### Band gap, maximum instantaneous d-shell moment and maximum lasting d-shell moment of crystals that contain ruthenium, calculated values

For 12 crystals that contain ruthenium, the band gap, maximum instantaneous d-shell moment and maximum lasting d-shell moment given below were calculated at the PBEsol+DMFT level using w2dynamics. The crystal structures had been relaxed beforehand with HSE06. The calculations assume a paramagnet at 600 K.

| crystal | band gap (eV) | max. instantaneous moment of a d shell (μB) | max. lasting moment of a d shell (μB) |
|---|---|---|---|
| Ca2RuBiO6 (Fm-3m) | 0.3 | 2.80 | 2.501 |
| Ca2YRuO6 (C2/m) | 1.2 | 2.70 | 2.395 |
| Ba2LaRuO6 (R-3) | 1.2 | 2.70 | 2.389 |
| Ca2LuRuO6 (C2/m) | 0.9 | 2.69 | 2.385 |
| Ba2LaRuO6 (P-1) | 1.3 | 2.70 | 2.384 |
| BaCaInRuO6 (F-43m) | 1.4 | 2.67 | 2.361 |
| Ca2ScRuO6 (C2/m) | 1.1 | 2.67 | 2.355 |
| Sr2ScRuO6 (C2/m) | 1.1 | 2.65 | 2.332 |
| Ba2RuBO6 (Fm-3m) | 0.8 | 2.60 | 2.263 |
| BaCaRuBO6 (F-43m) | 0.8 | 2.56 | 2.205 |
| RuGe (P2_13) | 0.0 | 1.46 | 0.081 |
| AlGaRu (Fdd2) | 0.0 | 1.43 | 0.009 |

Of all entries, the maximum lasting d-shell moment is largest for Ca2RuBiO6, at 2.501 μB, and smallest for AlGaRu, at 0.009 μB. Crystals with a larger maximum lasting d-shell moment tend to have a larger maximum instantaneous d-shell moment as well. The tendency does not hold for Ca2LuRuO6 and Ba2LaRuO6 (P-1). Although Ca2LuRuO6 has a larger maximum lasting d-shell moment (2.385 μB, against 2.384 μB for Ba2LaRuO6 (P-1)), its maximum instantaneous d-shell moment of 2.69 μB is smaller than the 2.70 μB of Ba2LaRuO6 (P-1). Of the crystals listed, 6 contain calcium. Their mean maximum lasting d-shell moment is 2.367 μB, while that of the others is 1.576 μB.